The following table contains calculated values of gap between filled and empty levels and defect formation energy for 14 sulfur vacancies. The calculations were carried out in VASP with r2SCAN.

| crystal | crystal structure | defect | gap between filled and empty levels (eV) | defect formation energy (eV) |
|---|---|---|---|---|
| CsGaS2 | C2/c | S vacancy, cell of 31 atoms | 2.705 | 2.68 |
| ZnCd3S4 | P-43m | S vacancy, cell of 31 atoms | 2.245 | 2.77 |
| Zn2CdS3 | P3m1 | S vacancy (next to 3 Cd and 1 Zn), cell of 23 atoms | 1.965 | 2.35 |
| Ga2TeS2 | I4_1md | S vacancy, cell of 39 atoms | 1.845 | 2.58 |
| ZnCd5S6 | P3m1 | S vacancy (site 3 of 6), cell of 47 atoms | 1.540 | 3.10 |
| ZnCd5Se3S3 | P3m1 | S vacancy (site 1 of 3), cell of 47 atoms | 1.389 | 2.93 |
| CdHgS2 | R3m | S vacancy (next to 1 Cd and 3 Hg), cell of 27 atoms | 1.326 | 1.70 |
| K2Sb4S7 | C2/c | S vacancy (site 1 of 4), cell of 25 atoms | 1.175 | 1.64 |
| Au2SnS3 | Cc | S vacancy (site 1 of 3), cell of 35 atoms | 1.128 | 1.29 |
| Be3Cd3SeS5 | P3m1 | S vacancy (site 3 of 5), cell of 35 atoms | 0.660 | 4.82 |
| Rb4MoS4 | P-43m | S vacancy, cell of 35 atoms | 0.583 | 3.47 |
| La3SO3 | R-3 | S vacancy, cell of 27 atoms | 0.340 | 5.33 |
| ZrSnS4 | Imma | S vacancy (next to 1 Sn and 2 Zr), cell of 23 atoms | 0.155 | 2.28 |
| Zr2HfS6 | P-3m1 | S vacancy (next to 3 Hf, 3 S and 1 Zr), cell of 35 atoms | 0.000 | -0.79 |

For the S vacancy in La3SO3, the defect formation energy is highest in the table, at 5.33 eV. For the S vacancy in Zr2HfS6, it is lowest, at -0.79 eV. If the gap between filled and empty levels and the defect formation energy of the crystals are compared, no clear pattern is found.

Neutral defects are assumed, and the defect energies are calculated for atoms exchanged with the pure elements.